Computed densities of crystals that contain arsenic

We computed densities with PBEsol in the unnamed plane-wave code for 11 crystals that contain arsenic, and the table gives the results. Unlike the other columns, the mean atomic mass needs no calculation, since the formula fixes it.

```
crystal	density (g/cm³)	mean atomic mass (u)
La3Pt3As4 (I-43d)	9.9	130
Ta2As3P (Cm)	10.0	103
GaIn3Sb2As2 (P-4m2)	5.6	101
GaIn3Sb2AsP (Pm)	5.5	95
AlIn2SbAs2 (Cm)	5.2	88
ZrAs (rock salt)	7.0	83
Ga3InAs4 (P-43m)	5.4	78
GaIn2As2N (I-4m2)	5.9	77
GaInAsP (Cm)	5.1	73
AlGa5AsP5 (Cm)	4.0	50
Ca2Al3As3 (P4mm)	4.0	48
```

Taking the 3 crystals that contain aluminium on their own gives a mean density of 4.4 g/cm³, against 6.8 g/cm³ for the others. As a rule, crystals with a higher density here also have a higher mean atomic mass, though not every pair follows it. The tendency does not hold for GaIn2As2N and AlIn2SbAs2. The density is 5.9 g/cm³ for GaIn2As2N and 5.2 g/cm³ for AlIn2SbAs2, while the mean atomic mass is 77 u and 88 u respectively, so the mean atomic mass of GaIn2As2N is lower. AlIn2SbAs2 is less dense than GaIn2As2N even though its atoms are heavier. The reason is that they take up more room, 28.19 Å³ per atom against 21.58 Å³.